**Lattice parameter c, electron mean free path at 300 K and volume per atom in a set of crystals of space group Pmma**

For 8 crystals of space group Pmma, the lattice parameter c, electron mean free path at 300 K and volume per atom were calculated with PBEsol, using the unnamed plane-wave code, and the results are collected in the following table.

| crystal | c (Å) | electron mean free path at 300 K (nm) | volume per atom (Å³) |
|---|---|---|---|
| ZnCu | 4.3079 | 20.99 | 12.3 |
| AlCu | 4.4578 | 25.91 | 13.0 |
| IrMo | 4.7973 | 7.81 | 14.5 |
| Li2ZnAl | 6.1776 | 17.04 | 14.6 |
| IrW | 4.8072 | 8.45 | 14.7 |
| PtMo | 4.9135 | 5.43 | 14.9 |
| TiAl | 4.8525 | 4.23 | 15.8 |
| TiIn | 5.1247 | 3.79 | 18.6 |

The electron mean free path at 300 K is longest for AlCu, at 25.91 nm, and shortest for TiIn, at 3.79 nm. In general, a longer electron mean free path at 300 K goes together with a smaller volume per atom. AlCu and ZnCu form an exception: with electron mean free path at 300 K values of 25.91 nm and 20.99 nm, the volume per atom of AlCu (13.0 Å³) is larger than that of ZnCu (12.3 Å³).